Table below has 15 films with (10-10) faces. Columns: density of states near the Fermi level and maximum atomic spin moment. All values calculated with LDA in VASP. Structures were relaxed beforehand with a different method, PBEsol.

\begin{tabular}{lrrrr}
\hline
crystal & crystal structure & film & DOS within 0.2 eV of the Fermi level (states/eV per atom) & max. spin moment of an atom (μB) \\
\hline
CoPd(10-10) & – & 9 Å, Co at the surface & 1.68 & 1.94 \\
V3P2Se(10-10) & – & 8 Å, Se at the surface & 1.06 & 0.00 \\
V3P2S(10-10) & – & 8 Å, S at the surface & 1.05 & 0.00 \\
V3AsP2(10-10) & – & 8 Å, As at the surface & 1.02 & 0.00 \\
FeGe(10-10) & P6/mmm & 15.6 Å & 1.01 & 1.27 \\
MnSe(10-10) & NiAs type & 13.1 Å & 0.92 & 3.59 \\
FePd(10-10) & NiAs type & 9.3 Å & 0.87 & 2.95 \\
MnFeTe2(10-10) & P-3m1 & 7.0 Å & 0.85 & 3.25 \\
Ti2Cr2Sb3P(10-10) & – & 14 Å, P at the surface & 0.70 & 2.51 \\
Ti2Cr2Sb3As(10-10) & – & 14 Å, As at the surface & 0.66 & 2.68 \\
TiCrSb2(10-10) & – & 14 Å, Sb at the surface & 0.64 & 2.74 \\
Ti2Cr2BiSb3(10-10) & – & 14 Å, Bi at the surface & 0.63 & 2.81 \\
MnPdTe2(10-10) & P-3m1 & 14.3 Å & 0.61 & 3.58 \\
Mn5Pd3Pt2Ge5(10-10) & – & 10 Å, Pt at the surface & 0.56 & 3.41 \\
MnPdGe(10-10) & – & 10 Å, Pd at the surface & 0.53 & 3.36 \\
\hline
\end{tabular}

Mean maximum atomic spin moment for the 3 crystals that contain vanadium: 0.00 μB. For the rest: 2.84 μB. Most crystals here follow one pattern. The larger the maximum atomic spin moment, the lower the density of states near the Fermi level. A few break it. One case that does not fit: MnSe(10-10) against Ti2Cr2BiSb3(10-10). The maximum atomic spin moment of MnSe(10-10) is larger (3.59 μB against 2.81 μB). Its density of states near the Fermi level is higher (0.92 states/eV per atom against 0.63 states/eV per atom).